This table covers 15 crystals of three elements. Its columns hold the formation energy and shear modulus, which we obtain from PET-OMAD-S calculations in UPET 0.3.1.

```
crystal       structure  formation energy (eV/atom)  shear modulus (GPa)
ScZr2B6            R-3m                     −1.0406               200.69
Al8RuOs3           Immm                     −0.5461               115.27
TaNb2P3              C2                     −1.0788                98.48
Hf5Al2C3           R-3m                     −0.7944                96.35
AlBP2               R3m                     −0.2188                63.34
InPt5P           P4/mmm                     −0.4574                61.33
Sr2Zn5Pt5          Amm2                     −0.6167                40.95
YSc3Sb4           Pm-3m                     −1.0201                35.31
SiGe3Sn2           Imm2                      0.0705                28.73
AlInPt     half-Heusler                     −0.5870                27.68
SrGa2Au3         P6/mmm                     −0.4790                27.27
Zn6As3P            R-3m                      0.0496                19.71
CdHg2S3              Cm                     −0.3343                14.97
AgInTe2             R3m                     −0.1616                10.58
SnPbS4              I-4                     −0.1262                 8.40
```

Of all entries, SiGe3Sn2 shows the highest formation energy (0.0705 eV/atom), while TaNb2P3 shows the lowest formation energy (−1.0788 eV/atom). The formation energy and the shear modulus mostly move in opposite directions in this table. The tendency fails for AlBP2 against AlInPt: the formation energy of AlBP2 is higher (−0.2188 eV/atom versus −0.5870 eV/atom), and still its shear modulus is higher (63.34 GPa versus 27.68 GPa).